For 10 crystals of two elements, the elastic constant C13 and Young's modulus were calculated with PET-OMat-S using UPET. The results are collected in the following table.

```
crystal,structure,C13 (GPa),Young's modulus (GPa)
MnW,P4/mmm,227.02,125.52
NiW,P4/mmm,185.58,239.14
MnPt4,I4/mmm,132.69,169.94
FePd,P4/mmm,111.29,189.94
Co2Cu,CdI2 type,93.51,203.05
TaCu,WC type,91.73,84.19
Si3C,P3m1,86.39,165.46
MgO,wurtzite,85.86,122.76
Hf7V,P-6m2,73.09,124.05
Mg7Cd,P-6m2,20.68,49.90
```

- The Young's modulus ranges from 49.90 GPa for Mg7Cd to 239.14 GPa for NiW.
- Crystals with a higher Young's modulus tend to have a higher elastic constant C13 as well.
- Comparing Co2Cu with MnW gives a counterexample. The Young's modulus is higher for Co2Cu (203.05 GPa against 125.52 GPa), while the elastic constant C13 is lower (93.51 GPa against 227.02 GPa).
- The same departure is seen for Hf7V relative to TaCu. Although Hf7V has the higher Young's modulus (124.05 GPa against 84.19 GPa for TaCu), its elastic constant C13, 73.09 GPa, is lower than that of TaCu, which is 91.73 GPa.
- Although the Young's modulus is almost identical for MnW and Hf7V, at 125.52 GPa and 124.05 GPa, their elastic constant C13 differs markedly: 227.02 GPa against 73.09 GPa.